A table of mean nearest-neighbour distance, work function and surface energy for films that contain cobalt

What we had here were 8 films that contain cobalt, and for each of them we calculated the mean nearest-neighbour distance, work function and surface energy with r2SCAN+rVV10, using the unnamed plane-wave code.

| crystal | crystal structure | film | mean nearest-neighbour distance (Å) | work function (eV) | surface energy (J/m²) |
|---|---|---|---|---|---|
| ThCoSi3(100) | I4mm | 8.3 Å | 2.39 | 3.922 | 1.611 |
| CeCo2Si2(100) | I4/mmm | 7.8 Å | 2.35 | 4.196 | 2.172 |
| CoSn2(101) | I4/mcm | 8.2 Å | 2.58 | 4.439 | 1.011 |
| CoNi2Si6(100) | Immm | 3.8 Å | 2.28 | 4.706 | 1.796 |
| Co3Si(0001) | P6_3/mmc | 3.9 Å | 2.35 | 4.968 | 2.695 |
| Co2NiSi6(11-20) | P-3m1 | 5.6 Å | 2.28 | 4.972 | 2.084 |
| CoP2(010) | P2_1/c | 8.3 Å | 2.16 | 5.305 | 2.066 |
| CoS(10-10) | NiAs type | 5.7 Å | 2.23 | 5.409 | 0.872 |

As a tendency rather than a strict rule, the crystals with the larger mean nearest-neighbour distances had the smaller work functions. One exception was CoSn2(101) against ThCoSi3(100). CoSn2(101) had the larger mean nearest-neighbour distance (2.58 Å against 2.39 Å), yet its work function was larger, 4.439 eV against 3.922 eV. For mean nearest-neighbour distance, the range ran from 2.16 Å for CoP2(010) up to 2.58 Å for CoSn2(101).